### The Young's modulus, bulk modulus, effective electron mass and Debye temperature of crystals of space group P4/mmm

For 8 crystals of space group P4/mmm we tabulate the Young's modulus, bulk modulus, effective electron mass and Debye temperature. These are computed results, obtained with r2SCAN using GPAW.

```
crystal     Young's modulus (GPa)  bulk modulus (GPa)  electron mass (mₑ)  elastic Debye temperature (K)
Cs2IBr                      12.49                  10                 0.3                         101.30
K2IBr                       19.33                  14                 0.4                         155.45
RbTlH2                      26.17                  21                 0.2                         158.91
RbKH2                       27.84                  16                 0.5                         255.16
SrCa2AsBr3                  58.04                  36                 0.4                         266.15
Li2BrCl                     52.10                  32                 0.4                         338.42
CaMgSe2                     95.52                  58                 0.3                         362.90
ScInN2                     308.05                 194                 0.1                         632.47
```

As a general trend, a crystal with a higher bulk modulus tends to have a higher Young's modulus too. Compare RbTlH2 with RbKH2. The bulk modulus is 21 GPa for RbTlH2 and 16 GPa for RbKH2, so RbTlH2 has the higher bulk modulus, but its Young's modulus is lower: 26.17 GPa against 27.84 GPa. Of the crystals listed, ScInN2 has the highest bulk modulus (194 GPa) and Cs2IBr the lowest (10 GPa).